**Calculated mean nearest-neighbour distance and Fermi velocity of crystals of two elements**

This table shows the mean nearest-neighbour distance and Fermi velocity of 12 crystals of two elements. None of the values is measured: all were calculated in GPAW with LDA.

```
crystal    structure  mean nearest-neighbour distance (Å)  mean Fermi velocity (×10⁵ m/s)
CaCd       CsCl type                               3.2058                             7.1
NbP        rock salt                               2.4946                             6.8
TaAu          P4/mmm                               2.8521                             6.2
LiAl           Fd-3m                               2.7104                             5.4
ScAl2         P6/mmm                               2.6873                             5.4
TaTe2           R-3m                               2.7555                             5.0
Ge3C            P3m1                               2.1263                             4.8
RhO2        fluorite                               2.0856                             4.5
NiCu         WC type                               2.4382                             4.1
FeN      zinc blende                               1.7989                             3.8
AuF        rock salt                               2.4371                             2.7
GaCo       CsCl type                               2.4455                             2.6
```

The mean nearest-neighbour distance ranges from 1.7989 Å for FeN to 3.2058 Å for CaCd. If we compare the mean nearest-neighbour distance with the Fermi velocity, we see a general tendency for a larger mean nearest-neighbour distance to come with a higher Fermi velocity. GaCo and RhO2 are one example that goes against this tendency. GaCo has the larger mean nearest-neighbour distance (2.4455 Å against 2.0856 Å), but its Fermi velocity is lower: 2.6 ×10⁵ m/s against 4.5 ×10⁵ m/s. The same kind of exception appears for TaTe2 and NbP. Although the mean nearest-neighbour distance of TaTe2 (2.7555 Å) is larger than that of NbP (2.4946 Å), the Fermi velocity of TaTe2 (5.0 ×10⁵ m/s) is lower than that of NbP (6.8 ×10⁵ m/s).